The density, formation energy, volume per atom and density of states near the Fermi level of the 11 crystals of space group R-3m in the following table are calculated values, obtained with PBEsol as implemented in VASP.

```
crystal,density (g/cm³),formation energy (eV/atom),volume per atom (Å³),DOS within 0.2 eV of the Fermi level (states/eV per atom)
K4PbP2,2.724,-0.0986,37.064,0.94
NaHgBr2,5.749,-0.8652,27.685,0.94
NbMoSi2,6.408,-0.0329,15.873,0.88
AgSbSe2,7.059,-0.1857,22.793,0.15
Zr2Mo2C3N,7.811,-0.5302,11.278,0.37
ZrNb4N5,8.249,-1.3668,10.727,0.43
InAuO2,9.731,-1.0360,14.666,0.17
InAg2,9.768,0.0231,18.732,0.31
Hf2Ta2NbC5,12.662,-0.8303,11.434,0.27
Ta2NbW2C5,13.708,-0.3199,10.690,0.32
FeCo2Au4,15.569,0.2630,14.651,1.07
```

In general, a larger volume per atom goes along with a lower density in this set. InAg2 and Zr2Mo2C3N go against this: InAg2 has the larger volume per atom of the two (18.732 Å³ against 11.278 Å³), yet its density is higher (9.768 g/cm³ against 7.811 g/cm³). With a mean atomic mass of 110.2 u, against 53.0 u for Zr2Mo2C3N, InAg2 ends up denser even though each of its atoms occupies more volume. Density equals mean atomic mass divided by volume per atom, and here the mass wins.